# Band gap and effective hole mass across crystals of three elements

For this table we took 12 crystals of three elements and ran HSE06 calculations in the unnamed plane-wave code to get their band gap and effective hole mass. The geometries came from an earlier relaxation with r2SCAN. Mean atomic mass was taken straight from the formula rather than from the calculations.

```json
[
  {"crystal": "B6SbP5 (P31m)", "mean atomic mass (u)": 28.5, "band gap (eV)": 1.7, "hole mass (mₑ)": 0.35},
  {"crystal": "CaTiN2 (P3m1)", "mean atomic mass (u)": 29.0, "band gap (eV)": 2.6, "hole mass (mₑ)": 0.66},
  {"crystal": "TiZnN2 (P3m1)", "mean atomic mass (u)": 35.3, "band gap (eV)": 2.2, "hole mass (mₑ)": 0.41},
  {"crystal": "SrMgO2 (Cmcm)", "mean atomic mass (u)": 36.0, "band gap (eV)": 5.2, "hole mass (mₑ)": 1.24},
  {"crystal": "Al6As5N (P31m)", "mean atomic mass (u)": 45.9, "band gap (eV)": 1.6, "hole mass (mₑ)": 0.32},
  {"crystal": "B6Sb5P (P31m)", "mean atomic mass (u)": 58.7, "band gap (eV)": 1.3, "hole mass (mₑ)": 0.29},
  {"crystal": "LuCuO2 (R-3m)", "mean atomic mass (u)": 67.6, "band gap (eV)": 3.9, "hole mass (mₑ)": 3.02},
  {"crystal": "Al5Sb4As (R3m)", "mean atomic mass (u)": 69.7, "band gap (eV)": 1.1, "hole mass (mₑ)": 0.22},
  {"crystal": "LaScSe3 (Pnma)", "mean atomic mass (u)": 84.2, "band gap (eV)": 2.3, "hole mass (mₑ)": 0.37},
  {"crystal": "LaNiBi (half-Heusler)", "mean atomic mass (u)": 135.5, "band gap (eV)": 0.6, "hole mass (mₑ)": 0.17},
  {"crystal": "TlAgTe (P4/nmm)", "mean atomic mass (u)": 146.6, "band gap (eV)": 1.0, "hole mass (mₑ)": 0.41},
  {"crystal": "TlAgTe (Cmcm)", "mean atomic mass (u)": 146.6, "band gap (eV)": 0.8, "hole mass (mₑ)": 0.36}
]
```

When we lined up effective hole mass against band gap, the crystals with a larger effective hole mass mostly had a larger band gap too, though not in every case. TlAgTe (P4/nmm) and B6SbP5 were among the cases that broke the trend. With 0.41 mₑ, TlAgTe (P4/nmm) had an effective hole mass that was larger than the 0.35 mₑ of B6SbP5, and still its band gap of 1.0 eV was smaller than the 1.7 eV of B6SbP5. For effective hole mass, the range ran from 0.17 mₑ for LaNiBi up to 3.02 mₑ for LuCuO2.